## Point defects in crystals that contain selenium: maximum atomic spin moment and gap between filled and empty levels

Here are 9 point defects in crystals that contain selenium. Their maximum atomic spin moment and gap between filled and empty levels were calculated with PBEsol in VASP.

| crystal | crystal structure | defect | max. spin moment of an atom (μB) | gap between filled and empty levels (eV) |
|---|---|---|---|---|
| Mg4Se3S | Pm | As-doped, cell of 32 atoms | 0.3 | 0.437 |
| Na3AsSe3 | R3c | Si-doped, cell of 28 atoms | 0.2 | 0.504 |
| Fe2Se3O9 | P6_3/m | Fe vacancy, cell of 27 atoms | 1.9 | 0.000 |
| Mo2TeSeS2 | – | 25% Fe, sheet | 1.7 | 0.000 |
| Mg8Se5S3 | R3m | 11.1% As | 0.3 | 0.440 |
| WTeSe | – | W vacancy, sheet, cell of 35 atoms | 0.1 | 0.000 |
| InCuSe2 | I-42d | Ti-doped, cell of 32 atoms | 0.7 | 0.000 |
| Pb2TeSe | Cm | Pb-on-Se antisite (site 2 of 3), cell of 24 atoms | 0.0 | 0.000 |
| ZnBeSe2 | R3m | Zn vacancy, cell of 27 atoms | 0.0 | 0.000 |

I see no consistent link between the maximum atomic spin moment and the gap between filled and empty levels in these data.